The table below lists the density of states near the Fermi level, minimum optical phonon frequency, Fermi velocity and maximum zone-centre phonon frequency without LO shift of 6 crystals that contain tellurium. I calculate all values with PBEsol in VASP 6.6.1.

```
crystal	structure	DOS within 0.2 eV of the Fermi level (states/eV per atom)	min. optical phonon at Γ (cm⁻¹)	mean Fermi velocity (×10⁵ m/s)	max. phonon at Γ, no LO shift (cm⁻¹)
ZnNiTe2	P-3m1	0.58	86.7	6.137	180.2
NbTeF2	P4/mmm	0.56	69.9	4.669	536.1
SnTe2	CdI2 type	0.54	104.9	9.369	146.8
GaCuTeO	P3m1	0.49	-63.2	4.367	350.9
HgPbTeS	R3m	0.25	53.5	4.973	171.2
CdSnTe2	P4/mmm	0.24	28.3	6.558	106.5
```

I see a tendency for the density of states near the Fermi level to be higher in crystals whose minimum optical phonon frequency is higher. Against this tendency, SnTe2 has a higher minimum optical phonon frequency than ZnNiTe2 (104.9 cm⁻¹ against 86.7 cm⁻¹) and yet a lower density of states near the Fermi level (0.54 states/eV per atom against 0.58 states/eV per atom). ZnNiTe2 has the highest density of states near the Fermi level in the table, 0.58 states/eV per atom, and CdSnTe2 the lowest, 0.24 states/eV per atom.

A negative phonon frequency in this table stands for an imaginary frequency. It indicates that the structure does not remain stable in this form.